15 films that contain lead, each with its surface energy and electron affinity. The numbers come from my PBEsol calculations in VASP.

| crystal | crystal structure | film | surface energy (J/m²) | electron affinity (eV) |
|---|---|---|---|---|
| CaPbH4(100) | Pmn2_1 | 9.0 Å | 0.36 | 2.45 |
| PbCl2(110) | fluorite | 4.9 Å | 0.12 | 3.23 |
| PbSe(110) | rock salt | 4.4 Å | 0.28 | 3.29 |
| SnPb2Te2Se(100) | Imm2 | 4.4 Å | 0.25 | 3.62 |
| Pb5Te2S3(11-20) | R-3m | 8.6 Å | 0.32 | 3.63 |
| PbHCl(11-20) | P6_3/mmc | 5.9 Å | 0.22 | 3.64 |
| CdPbTeS(11-20) | R3m | 8.4 Å | 0.28 | 3.71 |
| CdPbTe2(11-20) | R-3m | 4.4 Å | 0.21 | 3.93 |
| SnPb3Te2Se2(100) | C2/m | 7.2 Å | 0.44 | 3.94 |
| SnPbTeSe(100) | P4/nmm | 6.6 Å | 0.46 | 4.12 |
| Pb3Te2Se(10-10) | P-3m1 | 7.8 Å | 0.43 | 4.15 |
| MgSnPbSe3(11-20) | P3m1 | 6.2 Å | 0.54 | 4.17 |
| Li2GePbS4(100) | I-42m | 9.7 Å | 0.43 | 4.25 |
| CdPb3Te4(11-20) | R-3m | 6.7 Å | 0.43 | 4.34 |
| LiGaPb2O6(10-10) | P-31m | 14.0 Å | 1.22 | 6.15 |

The surface energy and the electron affinity tend to rise together in this table. One exception: CaPbH4(100) has a higher surface energy than CdPbTe2(11-20), 0.36 J/m² against 0.21 J/m², but its electron affinity is smaller, 2.45 eV against 3.93 eV. Of all entries, LiGaPb2O6(10-10) has the largest electron affinity (6.15 eV) and CaPbH4(100) the smallest (2.45 eV).